### Table of density of states near the Fermi level and mean nearest-neighbour distance for crystals of three elements

Calculations with PBE+D3(BJ), performed in GPAW, provide the density of states near the Fermi level and mean nearest-neighbour distance of 11 crystals of three elements, which are shown in the table. The mean atomic mass is not a result of the calculations. It follows directly from the chemical formula.

| crystal | structure | DOS within 0.2 eV of the Fermi level (states/eV per atom) | mean nearest-neighbour distance (Å) | mean atomic mass (u) |
|---|---|---|---|---|
| YSbTe4 | P-6m2 | 0.60 | 3.052 | 120 |
| NbGaSe4 | P2/m | 0.35 | 2.559 | 80 |
| WAsBr | P-6m2 | 0.75 | 2.629 | 113 |
| NbMo2S6 | Cm | 0.37 | 2.407 | 53 |
| Ta2SnS6 | C2/m | 0.22 | 2.503 | 75 |
| Os2TeSe3 | P3m1 | 0.74 | 2.523 | 124 |
| Cd2AgAu | Heusler | 0.25 | 2.879 | 132 |
| TaMoSe4 | Cm | 0.53 | 2.550 | 99 |
| VPtS4 | P2/m | 0.43 | 2.377 | 62 |
| TaSnS4 | P2/m | 0.41 | 2.489 | 71 |
| ZrTaSe4 | P-3m1 | 0.43 | 2.644 | 98 |

The mean nearest-neighbour distance ranges from 2.377 Å for VPtS4 to 3.052 Å for YSbTe4. A higher mean atomic mass usually goes together with a larger mean nearest-neighbour distance in this table. A case that does not fit is that of Os2TeSe3 and ZrTaSe4. The mean atomic mass is 124 u for Os2TeSe3 and 98 u for ZrTaSe4, and the mean nearest-neighbour distance is 2.523 Å and 2.644 Å, so the crystal with the higher mean atomic mass here has the smaller mean nearest-neighbour distance.